Listed here are 11 crystals of space group P-4m2 together with their Debye temperature and lattice parameter a, each value having been calculated at the SevenNet-0+D3(BJ) level in SevenNet 0.13.0.

| crystal | elastic Debye temperature (K) | a (Å) |
|---|---|---|
| In2BiSb | 130 | 4.68 |
| MgMnS2 | 300 | 3.94 |
| Al2AsP | 389 | 3.92 |
| MgMnSe2 | 193 | 4.15 |
| In2BiAs | 124 | 4.46 |
| Al2BiAs | 203 | 4.13 |
| In4BiSb3 | 138 | 4.65 |
| Al2SbAs | 264 | 4.14 |
| Ba2Sr4SnPbO2 | 208 | 5.33 |
| Al4BiSb3 | 201 | 4.38 |
| Ga4BiSb3 | 172 | 4.36 |

A larger lattice parameter a is usually accompanied by a lower Debye temperature in this table. An exception is Ba2Sr4SnPbO2 compared with Ga4BiSb3. Its lattice parameter a is larger: 5.33 Å versus 4.36 Å. Its Debye temperature is higher: 208 K versus 172 K. At the upper end of the range of Debye temperatures stands Al2AsP with 389 K, and at the lower end In2BiAs with 124 K. Those 3 crystals in the table that contain indium average 131 K in Debye temperature, while the others average 241 K. The sequence Al4BiSb3 201 K, Ga4BiSb3 172 K, In4BiSb3 138 K shows the Debye temperature shrinking with each step down the group.